## Comparing point defects in crystals that contain yttrium by distance to the site's neighbours and change in volume per atom

This step of the workflow collects the distance to the site's neighbours and change in volume per atom of 13 point defects in crystals that contain yttrium, each calculated with PET-OMAD-S using UPET 0.3.1.

\begin{tabular}{lrrrr}
\hline
crystal & crystal structure & defect & mean distance to neighbours (Å) & change in volume (\%) \\
\hline
YSi3 & I4/mmm & 25\% Hf & 2.89 & -3.1 \\
YSc2N3 & P-3m1 & Hf-doped, cell of 36 atoms & 2.23 & -1.4 \\
YTi2Ga4 & I4/mmm & 6.25\% Si & 2.74 & -0.5 \\
YSe & rock salt & 6.25\% P & 2.74 & -0.4 \\
Y3Pd4 & R-3 & 6.25\% Au & 2.95 & 0.6 \\
YAl3 & Cu3Au type & 25\% Ca & 2.99 & 0.6 \\
YSc2Al2N5 & R3m & 6.67\% C & 2.28 & 0.9 \\
Y4ScAs5 & I4/m & Ca-doped, cell of 40 atoms & 2.92 & 1.2 \\
Y3Sc4N7 & C2/m & 8.33\% Ca & 2.42 & 1.3 \\
YSb & rock salt & Sr-doped, cell of 32 atoms & 3.15 & 1.4 \\
SrYCoO4 & I4mm & Ba-doped, cell of 35 atoms & 2.68 & 1.4 \\
YRh2 & cubic Laves & 25\% La & 3.16 & 1.9 \\
LuYN2 & P-3m1 & 5.56\% S & 2.60 & 2.4 \\
\hline
\end{tabular}

In this table, the change in volume per atom and the distance to the site's neighbours show no clear relation to each other. The 4 crystals that contain nitrogen have a mean distance to the site's neighbours of 2.38 Å, against 2.91 Å for the rest.